Calculated change in volume per atom and substitution energy for manganese-doped crystals

Below are calculated change in volume per atom and substitution energy for 16 manganese-doped crystals. Method: PBEsol, program: VASP.

```
crystal    crystal structure                      defect  change in volume (%)  substitution energy (eV)
Sc2SnPbO6                 R3  Mn-doped, cell of 30 atoms                 −1.62                     5.566
TiN                rock salt  Mn-doped, cell of 32 atoms                 −0.31                     3.606
LiInO2              I4_1/amd  Mn-doped, cell of 32 atoms                  1.99                     2.852
TiTa2MoC2               P3m1  Mn-doped, cell of 24 atoms                 −1.46                     1.265
MoSiGe                  I4mm  Mn-doped, cell of 27 atoms                 −1.11                     0.989
CoNi2Si6                Immm  Mn-doped, cell of 36 atoms                  0.30                     0.700
Al2CoPt               P4/mmm  Mn-doped, cell of 32 atoms                 −0.02                     0.586
LaCoCuSi2              I-4m2  Mn-doped, cell of 25 atoms                  1.03                     0.540
HfV2             cubic Laves  Mn-doped, cell of 24 atoms                 −2.55                     0.483
MoB                     Cmcm  Mn-doped, cell of 28 atoms                 −1.13                     0.417
VAlFe2               Heusler  Mn-doped, cell of 32 atoms                  0.24                     0.403
NaAgCl2                 P3m1  Mn-doped, cell of 36 atoms                  3.45                     0.383
Al2Cu                  P-3m1  Mn-doped, cell of 27 atoms                 −0.41                     0.381
MgGaNi2              Heusler  Mn-doped, cell of 32 atoms                 −0.81                     0.179
FePd                    R-3m  Mn-doped, cell of 32 atoms                  0.50                     0.127
NbRu2Mo               P4/mmm  Mn-doped, cell of 32 atoms                 −1.42                    −0.214
```

The largest change in volume per atom belongs to Mn-doped NaAgCl2 (3.45 %), the smallest to Mn-doped HfV2 (−2.55 %). I don't see any clear relation between change in volume per atom and substitution energy in this table. Splitting the table: 4 crystals contain molybdenum, and their mean change in volume per atom is −1.28 %, against 0.15 % for the remaining ones.